## Overview of formation energy and mean nearest-neighbour distance in crystals that contain zinc

The values below are formation energy and mean nearest-neighbour distance of 17 crystals that contain zinc, computed with r2SCAN+D3(BJ)-ATM as implemented in the unnamed plane-wave code. Values of mean atomic mass follow from each formula and are not outputs of the calculations.

```
crystal        structure  formation energy (eV/atom)  mean nearest-neighbour distance (Å)  mean atomic mass (u)
Mg3ZnSiSnO8          R3m                     −2.5440                                1.865                    30
ZnAlInO4             R3m                     −2.3136                                1.941                    39
MgZnO2              R-3m                     −2.2893                                2.105                    30
HfZn2SnO6             R3                     −2.2783                                2.031                    52
MgZnO2            Pmc2_1                     −2.2718                                1.959                    30
MgZn4O5             Imm2                     −1.8819                                1.962                    37
ZnGeO3               R3c                     −1.7234                                1.889                    37
ZnAlNO            Pmc2_1                     −1.7144                                1.860                    31
Sr2ZnCu2S2O2      I4/mmm                     −1.7126                                2.302                    52
MgZn2Cd3O6          P31m                     −1.5697                                2.013                    49
Zn3CdO4             P3m1                     −1.4909                                1.981                    47
MgZnS2            Pmc2_1                     −1.3598                                2.355                    38
Mg2ZnCd2S5          Imm2                     −1.2196                                2.430                    50
CaMg2ZnCd2Se6         Cm                     −1.1822                                2.557                    71
Zn3CdS4            P-43m                     −0.9708                                2.360                    55
Zn3Ga3SbAs2S3         Cm                     −0.6286                                2.383                    64
Zn2Hg2Te3S          Pmm2                     −0.3889                                2.565                   118
```

Of all entries, Zn2Hg2Te3S has the highest formation energy, −0.3889 eV/atom, and Mg3ZnSiSnO8 the lowest, −2.5440 eV/atom. In this table, mean nearest-neighbour distance and formation energy tend to rise together. Compare MgZnO2 (R-3m) and ZnAlNO: the mean nearest-neighbour distance is 2.105 Å for MgZnO2 (R-3m) and 1.860 Å for ZnAlNO, yet the formation energy of MgZnO2 (R-3m), −2.2893 eV/atom, is lower than that of ZnAlNO, −1.7144 eV/atom. Another counterexample is found in HfZn2SnO6 and ZnGeO3. With 2.031 Å, HfZn2SnO6 has a larger mean nearest-neighbour distance than ZnGeO3 with 1.889 Å, while its formation energy (−2.2783 eV/atom) is lower than that of ZnGeO3 (−1.7234 eV/atom). For the 11 crystals that contain oxygen, the mean formation energy comes to −1.9809 eV/atom. The remaining crystals average −0.9583 eV/atom.